**Table of maximum gap near the Fermi level and change in volume per atom for point defects in crystals that contain carbon**

This table holds the maximum gap near the Fermi level and change in volume per atom of 8 point defects in crystals that contain carbon. The numbers come from PBE calculations run in VASP 6.6.1.

```json
[
  {"crystal": "TiSi3C4", "crystal structure": "P3m1", "defect": "In-doped, cell of 32 atoms", "max. gap near the Fermi level (eV)": 0.5, "change in volume (%)": 3.1},
  {"crystal": "CsY2AsC", "crystal structure": "P4mm", "defect": "25% Ca, +1% biaxial strain in the (001) plane", "max. gap near the Fermi level (eV)": 0.6, "change in volume (%)": 0.0},
  {"crystal": "SiC", "crystal structure": "zinc blende", "defect": "6.25% P", "max. gap near the Fermi level (eV)": 0.8, "change in volume (%)": 3.5},
  {"crystal": "LiC", "crystal structure": "Immm", "defect": "Ga-doped, cell of 32 atoms", "max. gap near the Fermi level (eV)": 0.9, "change in volume (%)": 4.7},
  {"crystal": "Si3SnC4", "crystal structure": "P-43m", "defect": "B-doped, cell of 32 atoms", "max. gap near the Fermi level (eV)": 1.1, "change in volume (%)": 1.2},
  {"crystal": "Si4SnC5", "crystal structure": "P3m1", "defect": "8.33% Ga", "max. gap near the Fermi level (eV)": 1.4, "change in volume (%)": 1.0},
  {"crystal": "Si7GeC8", "crystal structure": "P3m1", "defect": "4.76% Ga", "max. gap near the Fermi level (eV)": 1.7, "change in volume (%)": 0.9},
  {"crystal": "ZnCO3", "crystal structure": "R-3c", "defect": "Au-doped, cell of 30 atoms", "max. gap near the Fermi level (eV)": 1.8, "change in volume (%)": 4.5}
]
```

Plot change in volume per atom against maximum gap near the Fermi level for these crystals. The points show no clear pattern.